**Calculated Poisson's ratio, mean nearest-neighbour distance, Debye temperature and Young's modulus of crystals of space group R32**

The table lists Poisson's ratio, mean nearest-neighbour distance, Debye temperature and Young's modulus for 10 crystals of space group R32. All values were calculated with rigid-ion Morse in LAMMPS.

```
crystal,Poisson's ratio,mean nearest-neighbour distance (Å),elastic Debye temperature (K),Young's modulus (GPa)
Ca6Ti2CoNiO12,0.284,2.065,548.67,148.83
ZnSnO3,0.296,2.021,491.85,195.84
ZnSiO3,0.349,1.853,603.88,198.53
AlFeO3,0.285,1.864,815.91,325.93
CrFeO3,0.290,1.928,719.37,294.03
GeO2,0.357,1.716,291.12,43.53
MgSiO3,0.343,1.856,725.62,202.08
SiO2,0.338,1.602,446.46,62.80
MgGeO3,0.289,1.912,687.95,249.19
ScAl3O6,0.322,1.877,807.24,271.60
```

Sorted by mean nearest-neighbour distance, the crystals show a mostly falling Poisson's ratio. A crystal with a larger mean nearest-neighbour distance usually has a lower Poisson's ratio. Compare ZnSnO3 and AlFeO3. For ZnSnO3, the mean nearest-neighbour distance is 2.021 Å, for AlFeO3 it is 1.864 Å. So the mean nearest-neighbour distance of ZnSnO3 is larger. But the Poisson's ratio of ZnSnO3, 0.296, is higher than that of AlFeO3, 0.285.